**Data on crystals of space group P-4m2: band gaps**

For 6 crystals of space group P-4m2, the band gaps given here were obtained from WC+SOC calculations carried out with GPAW 26.7.0. The geometries were taken from an earlier relaxation with r2SCAN. The column of mean atomic masses is taken from the formulas and does not come from the calculations.

```
crystal  mean atomic mass (u)  band gap (eV)
AlAgSe2                 73.20            0.6
MgCdSe2                 73.66            1.2
MgCdTe2                 97.98            1.0
AlAgS2                  49.74            1.4
MgCdS2                  50.21            1.9
AlAgTe2                 97.51            0.3
```

Among the entries, MgCdS2 has the largest band gap at 1.9 eV, while AlAgTe2 has the smallest, at 0.3 eV. In general, a higher mean atomic mass goes along with a smaller band gap in this set. MgCdSe2 and AlAgSe2 go against this: MgCdSe2 has the higher mean atomic mass of the two (73.66 u against 73.20 u), yet its band gap is larger (1.2 eV against 0.6 eV). MgCdTe2 and AlAgTe2 have nearly the same mean atomic mass, 97.98 u and 97.51 u, but clearly different values of the band gap, 1.0 eV and 0.3 eV. In the series AlAgS2 1.4 eV, AlAgSe2 0.6 eV, AlAgTe2 0.3 eV, each step down the group brings a decrease in the band gap.